For 11 crystals with the zinc-blende structure, optB88-vdW calculations in CP2K yield the lattice parameter a, estimated Vickers hardness, longitudinal speed of sound and Poisson's ratio shown in the table.

```
crystal  a (Å)  estimated Vickers hardness (GPa)  longitudinal speed of sound (km/s)  Poisson's ratio
GaN       4.57                              15.2                                7.21            0.253
AlP       5.50                               7.6                                8.05            0.246
AlAs      5.74                               6.3                                5.84            0.242
AlSb      6.24                               4.6                                4.67            0.241
GaAs      5.78                               5.7                                4.68            0.236
AlN       4.39                              19.1                               10.59            0.231
GaP       5.52                               7.6                                6.00            0.230
SiSn      6.10                               5.7                                4.88            0.208
SnC       5.12                              13.3                                5.97            0.189
SiGe      5.62                               8.4                                6.21            0.188
SiC       4.38                              29.5                               12.18            0.147
```

SiC has the highest estimated Vickers hardness in the table, at 29.5 GPa, and AlSb the lowest, at 4.6 GPa. The estimated Vickers hardness and the lattice parameter a mostly move in opposite directions across the table. One exception is SiGe compared with AlP. Its estimated Vickers hardness is higher (8.4 GPa against 7.6 GPa), while its lattice parameter a is larger (5.62 Å against 5.50 Å). Down the group, the estimated Vickers hardness drops steadily: AlN 19.1 GPa, AlP 7.6 GPa, AlAs 6.3 GPa, AlSb 4.6 GPa.